**Minimum direct gap, ionisation energy and electron affinity of single layers**

The table below lists the minimum direct gap, ionisation energy and electron affinity of 8 single layers, all calculated with PBEsol in VASP. The structures used here were relaxed beforehand with PBE+D3(BJ).

```
crystal,minimum direct gap (eV),ionisation energy (eV),electron affinity (eV)
SnO2,3.19,8.43,5.8
TiPbBr6,1.47,6.78,5.3
ZrV2H2O6,2.80,7.81,5.1
InS,1.95,6.42,4.6
BiSbTe2Se,0.99,5.12,4.4
P,0.70,4.93,4.2
GeP,1.71,5.60,4.0
GaSe,2.08,5.88,3.9
```

Now compare minimum direct gap with ionisation energy. On the whole, the crystals with a larger minimum direct gap are also the ones whose ionisation energy is higher. An exception appears with GaSe and TiPbBr6. Although GaSe has the larger minimum direct gap (2.08 eV against 1.47 eV), its ionisation energy of 5.88 eV is lower than the 6.78 eV of TiPbBr6. The minimum direct gap ranges from 0.70 eV for P up to 3.19 eV for SnO2.